## Calculated degree of spin polarisation near the Fermi level and net spin moment per atom of crystals of four elements

The table below lists the degree of spin polarisation near the Fermi level and net spin moment per atom of 7 crystals of four elements, calculated with PBE in Quantum ESPRESSO 7.5. Prior to the calculations, each structure was relaxed with PBEsol.

| crystal | structure | degree of spin polarisation (%) | net moment per atom (μB) |
|---|---|---|---|
| BaCoSeO | Cmcm | 76.4 | 0.7 |
| Cs2CoAgF6 | Fm-3m | 73.4 | 0.4 |
| Zr2VMo2N5 | R3m | 0.6 | 0.1 |
| Mn2FeAuO6 | R3 | 99.9 | 0.1 |
| HfFeNO | R3m | 100.0 | 0.8 |
| Li2TiNiS4 | P2/m | 22.6 | 0.1 |
| TiAlCoRh | Pmmm | 22.9 | 0.1 |

At the top of the degree of spin polarisation near the Fermi level range sits HfFeNO with 100.0 %. At the bottom is Zr2VMo2N5 with 0.6 %. Where degree of spin polarisation near the Fermi level is higher, net spin moment per atom is usually larger too. One exception: Mn2FeAuO6 has the higher degree of spin polarisation near the Fermi level (99.9 % against 73.4 % for Cs2CoAgF6), yet its net spin moment per atom (0.1 μB) is smaller than that of Cs2CoAgF6 (0.4 μB).